### Table of minimum direct gaps for crystals that contain nitrogen

mBJ calculations in VASP 6.6.1 give the minimum direct gaps shown below for 6 crystals that contain nitrogen. The geometries come from an earlier r2SCAN+D3(BJ) relaxation. The mean atomic mass is taken from the formula rather than computed.

```
crystal        minimum direct gap (eV)  mean atomic mass (u)
H5C5N3O (P-1)                    3.774                   8.8
AlB7N8 (Cm)                      3.785                  13.4
AlB2PN2 (Cm)                     1.942                  17.9
AlBPN (P-6m2)                    1.279                  20.7
GaBPN (P-6m2)                    1.380                  31.4
InBPN (P-6m2)                    1.216                  42.7
```

Crystals whose mean atomic mass is higher tend to have a smaller minimum direct gap. An exception: AlB7N8 has the higher mean atomic mass (13.4 u against 8.8 u for H5C5N3O) but a larger minimum direct gap (3.785 eV against 3.774 eV).

Going down the group, the minimum direct gap changes direction: AlBPN 1.279 eV, GaBPN 1.380 eV, InBPN 1.216 eV. The largest minimum direct gap belongs to AlB7N8 (3.785 eV), the smallest to InBPN (1.216 eV).